# Density, transverse speed of sound and Poisson's ratio: values for crystals that contain calcium

Listed here are 10 crystals that contain calcium with their density, transverse speed of sound and Poisson's ratio. The values were calculated with SevenNet-0, using SevenNet 0.13.0.

```json
[
  {"crystal": "CaTa2O6", "structure": "Fm-3m", "density (g/cm³)": 6.6, "transverse speed of sound (km/s)": 3.972, "Poisson's ratio": 0.28},
  {"crystal": "Ca2VFeO6", "structure": "P4/mmm", "density (g/cm³)": 4.1, "transverse speed of sound (km/s)": 4.192, "Poisson's ratio": 0.29},
  {"crystal": "Ca3SnSe", "structure": "Pm-3m", "density (g/cm³)": 3.3, "transverse speed of sound (km/s)": 2.646, "Poisson's ratio": 0.29},
  {"crystal": "CaF2", "structure": "fluorite", "density (g/cm³)": 3.1, "transverse speed of sound (km/s)": 3.355, "Poisson's ratio": 0.30},
  {"crystal": "CaTe3", "structure": "P4/mmm", "density (g/cm³)": 5.4, "transverse speed of sound (km/s)": 1.650, "Poisson's ratio": 0.34},
  {"crystal": "CaPd", "structure": "CsCl type", "density (g/cm³)": 5.5, "transverse speed of sound (km/s)": 1.822, "Poisson's ratio": 0.36},
  {"crystal": "Ca2WTeO8", "structure": "I-4", "density (g/cm³)": 5.3, "transverse speed of sound (km/s)": 1.982, "Poisson's ratio": 0.36},
  {"crystal": "SrCaRu2O6", "structure": "Imm2", "density (g/cm³)": 5.8, "transverse speed of sound (km/s)": 2.579, "Poisson's ratio": 0.39},
  {"crystal": "Ca2LaSiP", "structure": "P4mm", "density (g/cm³)": 2.8, "transverse speed of sound (km/s)": 1.673, "Poisson's ratio": 0.40},
  {"crystal": "CaCuAuSn2", "structure": "P-1", "density (g/cm³)": 7.7, "transverse speed of sound (km/s)": 1.113, "Poisson's ratio": 0.42}
]
```

A higher Poisson's ratio generally goes with a lower transverse speed of sound in this table, with some exceptions. The tendency does not hold for SrCaRu2O6 and CaTe3. With a Poisson's ratio of 0.39, SrCaRu2O6 exceeds CaTe3 (0.34), while its transverse speed of sound of 2.579 km/s is higher than the 1.650 km/s of CaTe3. At one end of the range stands Ca2VFeO6, with a transverse speed of sound of 4.192 km/s. At the other stands CaCuAuSn2, with 1.113 km/s. Splitting the table gives a mean transverse speed of sound of 3.181 km/s for the 4 crystals that contain oxygen and of 2.043 km/s for all others.

Whether every one of these crystals can actually be made is not shown by such calculations. Some are known only on paper.